# Computed Debye temperature, Poisson's ratio and bulk modulus of crystals of space group Cm

Below are the Debye temperature, Poisson's ratio and bulk modulus of 16 crystals of space group Cm. All values were calculated at the MACE-MPA-0 level with MACE 0.3.16.

| crystal | elastic Debye temperature (K) | Poisson's ratio | bulk modulus (GPa) |
|---|---|---|---|
| Ga3InN4 | 520.8 | 0.252 | 141.17 |
| Ta5NbN3 | 380.8 | 0.344 | 298.42 |
| Sc3InO6 | 484.8 | 0.339 | 143.16 |
| Ta3Nb3CN5 | 573.2 | 0.283 | 331.59 |
| GaIn5AsN5 | 321.4 | 0.327 | 100.70 |
| Sc2GaInO6 | 445.3 | 0.329 | 120.52 |
| AlGaInN3 | 557.6 | 0.274 | 161.03 |
| NbW2Si5Ge | 576.8 | 0.229 | 238.35 |
| LuAlGa2O6 | 474.4 | 0.300 | 140.68 |
| ZrHfTi4N6 | 644.8 | 0.273 | 243.89 |
| Al4GaAsP4 | 458.3 | 0.297 | 91.58 |
| TaNbAl2O8 | 545.5 | 0.308 | 167.16 |
| Ni3Au2Sb2 | 209.9 | 0.368 | 101.44 |
| CuSn5O6 | 168.3 | 0.344 | 27.97 |
| AlGa3Sb2N2 | 217.3 | 0.345 | 48.01 |
| ScAl4Ga3N8 | 684.5 | 0.264 | 166.26 |

Of the crystals listed, Ni3Au2Sb2 has the highest Poisson's ratio, at 0.368, while NbW2Si5Ge has the lowest, at 0.229. Crystals with a higher Poisson's ratio tend to have a lower Debye temperature, although the trend is not strict. An exception is Ta3Nb3CN5: its Poisson's ratio (0.283) is higher than that of Ga3InN4 (0.252), yet its Debye temperature (573.2 K) is higher than that of Ga3InN4 (520.8 K). Sc3InO6 and CuSn5O6 are practically equal in Poisson's ratio (0.339, 0.344) yet differ clearly in Debye temperature (484.8 K, 168.3 K). Whether each of these crystals can be synthesised is not something these calculations reveal, and some of them exist only on paper.